# Table of density and volume per atom for crystals that contain silicon

For 14 crystals that contain silicon, I calculated the density and volume per atom with PBE in the unnamed code, and the results are in the table below. The average atomic mass column needs no calculation beyond the formula itself.

| crystal | density (g/cm³) | mean atomic mass (u) | volume per atom (Å³) |
|---|---|---|---|
| Hf3WSi2 (I4/mmm) | 8.53 | 129.25 | 25.16 |
| Si3Sb2Te (P3m1) | 4.52 | 75.90 | 27.88 |
| Zr2Si (F-43m) | 4.81 | 70.18 | 24.22 |
| Zr4Si3 (P6/mmm) | 4.98 | 64.16 | 21.41 |
| Zr2Si3 (Pm-3m) | 3.84 | 53.34 | 23.09 |
| Si3Ge2 (P6_3/mmc) | 4.52 | 45.90 | 16.87 |
| Sc3Si2 (R-3c) | 2.69 | 38.21 | 23.54 |
| MoSi7 (P4/mmm) | 4.24 | 36.57 | 14.32 |
| Si6Ge (Cmmm) | 3.48 | 34.45 | 16.45 |
| Al2Si (F-43m) | 2.38 | 27.35 | 19.06 |
| MgSi3N (P4mm) | 2.84 | 24.51 | 14.34 |
| SiF (P-3m1) | 1.83 | 23.54 | 21.37 |
| Si3C2 (Pm-3m) | 2.88 | 21.66 | 12.50 |
| Si2B2C (P-6m2) | 3.08 | 17.96 | 9.67 |

Looking at volume per atom, Si3Sb2Te comes out highest at 27.88 Å³ and Si2B2C lowest at 9.67 Å³. There is a tendency for a larger volume per atom to come with a higher mean atomic mass. SiF doesn't follow this. Its volume per atom is larger than that of MoSi7 (21.37 Å³ against 14.32 Å³), yet its mean atomic mass, 23.54 u, is lower than the 36.57 u of MoSi7.